**Computed mean nearest-neighbour distance, density and density of states near the Fermi level for a set of crystals that contain silver**

The following table contains calculated values of mean nearest-neighbour distance, density and density of states near the Fermi level for 15 crystals that contain silver. The calculations were carried out in GPAW with PBE.

| crystal | structure | mean nearest-neighbour distance (Å) | density (g/cm³) | DOS within 0.2 eV of the Fermi level (states/eV per atom) |
|---|---|---|---|---|
| Cu2AgSn | F-43m | 2.77 | 8.93 | 0.23 |
| InAg3 | P-6m2 | 2.93 | 9.37 | 0.26 |
| Ag6SeC | P-6m2 | 2.48 | 8.36 | 0.28 |
| Cu3Ag3Sn2 | Pmm2 | 2.80 | 9.10 | 0.29 |
| MnAg2Si | Heusler | 2.77 | 7.60 | 0.33 |
| InCu2Ag | P-6m2 | 2.57 | 7.84 | 0.34 |
| ScAg2 | I4/mmm | 2.93 | 7.60 | 0.42 |
| AgPdSn8 | C222 | 2.84 | 7.56 | 0.45 |
| K2FeAgH6 | P4/mmm | 1.94 | 3.33 | 0.46 |
| TiAl2Ag | P4/mmm | 2.82 | 5.35 | 0.50 |
| K5Ag3 | P3m1 | 3.40 | 2.10 | 0.51 |
| Al2AgS4 | I4/mmm | 2.25 | 3.14 | 0.55 |
| Ni3Cu2AgBi2 | Pmm2 | 2.63 | 10.60 | 0.62 |
| CoAg | CsCl type | 2.66 | 9.58 | 1.22 |
| TaAg3 | Cu3Au type | 2.94 | 11.61 | 1.87 |

From these values, no clear connection between mean nearest-neighbour distance and density of states near the Fermi level can be drawn. The mean nearest-neighbour distance of InAg3 (2.93 Å) is close to that of TaAg3 (2.94 Å). Their density of states near the Fermi level, however, differs clearly, with 0.26 states/eV per atom for InAg3 against 1.87 states/eV per atom for TaAg3.